Films that contain tin compared by band gap and ionisation energy

We calculated the band gap and ionisation energy of 13 films that contain tin with HSE06 in VASP, and the table summarizes the results. All structures used here were first relaxed with PBEsol.

```
crystal            crystal structure             film  band gap (eV)  ionisation energy (eV)
Sn2Pb3Te3Se2(010)               Imm2            6.3 Å          1.078                   4.165
Sn2Sb2Te4Se(010)                  Cm           12.2 Å          0.511                   4.479
SnPb4Se5(100)                 I4/mmm            8.6 Å          1.234                   4.738
Ge4SnTe4S(11-20)                 R3m            4.2 Å          1.117                   4.858
GeSnTeSe(010)                    R3m            8.4 Å          0.987                   4.861
GeSnTeS(11-20)                   R3m            8.3 Å          1.086                   4.950
PtSnS(001)                     P2_13            9.2 Å          1.128                   5.496
SnC(11-20)                  wurtzite  3.6 Å, H-capped          4.596                   6.024
SnSeS(110)                    I4_1md            5.3 Å          1.630                   6.051
SnF2(001)                   P4_12_12           12.4 Å          4.447                   6.274
SnS2(001)                      Fd-3m            5.2 Å          2.301                   6.569
TiSnS4(110)                     Imma            7.5 Å          1.398                   6.601
GeSnO4(100)                     Cmmm           12.9 Å          2.223                   9.096
```

Of all the crystals listed, SnC(11-20) has the largest band gap, at 4.596 eV. The smallest value belongs to Sn2Sb2Te4Se(010), at 0.511 eV. The band gap and the ionisation energy tend to go together in this table: a larger band gap usually comes with a higher ionisation energy. SnC(11-20) and TiSnS4(110) go against this trend. SnC(11-20) has the larger band gap of the two (4.596 eV against 1.398 eV), yet its ionisation energy (6.024 eV) is lower than that of TiSnS4(110) (6.601 eV). Another exception is found for SnPb4Se5(100) and GeSnTeS(11-20). With 1.234 eV, SnPb4Se5(100) has a larger band gap than GeSnTeS(11-20) with 1.086 eV, while the ionisation energy of SnPb4Se5(100) (4.738 eV) is lower than that of GeSnTeS(11-20) (4.950 eV).